**Defect formation energy, maximum shift of a host atom and gap between filled and empty levels of point defects in crystals that contain rhodium**

VASP 6.6.1 was used to calculate the defect formation energy, maximum shift of a host atom and gap between filled and empty levels of 7 point defects in crystals that contain rhodium with PBEsol, and the results were entered in the table.

\begin{tabular}{lrrrrr}
\hline
crystal & crystal structure & defect & defect formation energy (eV) & max. shift of a host atom (Å) & gap between filled and empty levels (eV) \\
\hline
MnRh2O4 & spinel & Rh-on-Mn antisite, cell of 28 atoms & 3.2 & 0.060 & 0.24 \\
CuRhO2 & R-3m & O vacancy, +3\% biaxial strain in the (0001) plane, cell of 27 atoms & 3.0 & 0.419 & 0.69 \\
RhF3 & R-3c & O interstitial, cell of 33 atoms & 2.0 & 1.115 & 0.78 \\
Rh2O3 & R-3c & O vacancy, cell of 39 atoms & 1.7 & 0.115 & 0.18 \\
NaRhO2 & R-3m & H interstitial, cell of 29 atoms & 1.5 & 0.449 & 0.50 \\
LiMnRhO4 & Imma & Mn-on-Rh antisite, cell of 28 atoms & -2.3 & 0.116 & 0.00 \\
MgZnRh4O8 & F-43m & Mg-on-Rh antisite, cell of 28 atoms & -4.7 & 0.074 & 0.00 \\
\hline
\end{tabular}

A larger gap between filled and empty levels mostly went together with a larger maximum shift of a host atom. An exception was the Rh-on-Mn antisite in MnRh2O4: its gap between filled and empty levels of 0.24 eV was larger than the 0.00 eV of the Mn-on-Rh antisite in LiMnRhO4, yet its maximum shift of a host atom, 0.060 Å, was smaller than that of the Mn-on-Rh antisite in LiMnRhO4, 0.116 Å. Only neutral defects were considered, and the energies assumed exchange of atoms with the pure elements.